Maximum atomic spin moments of crystals of space group Cmcm

The maximum atomic spin moments in this table come from HSE06 calculations in the unnamed code and cover 15 crystals of space group Cmcm. All structures come from an earlier relaxation with PBEsol. I took the mean atomic mass straight from the formula, not from the calculations.

```
crystal   mean atomic mass (u)  max. spin moment of an atom (μB)
Fe4O3F5                     31                              3.90
VSe                         65                              2.37
VTe                         89                              2.39
CuSeO4                      34                              0.80
Fe4S3F5                     35                              3.46
GdYCuO4                     53                              6.85
Fe4Se3F5                    46                              3.41
LaGdCuO4                    61                              6.85
LiCu2F5                     29                              0.83
FeSO4                       25                              3.44
GdScCuO4                    47                              6.87
MnSeO4                      33                              4.16
MnTe                        91                              4.36
FeSeO4                      33                              1.87
SrCoTeO                     73                              0.69
```

I looked for a link between mean atomic mass and maximum atomic spin moment here and did not find a clear one. Of all entries, GdScCuO4 has the largest maximum atomic spin moment, at 6.87 μB, and SrCoTeO has the smallest, at 0.69 μB.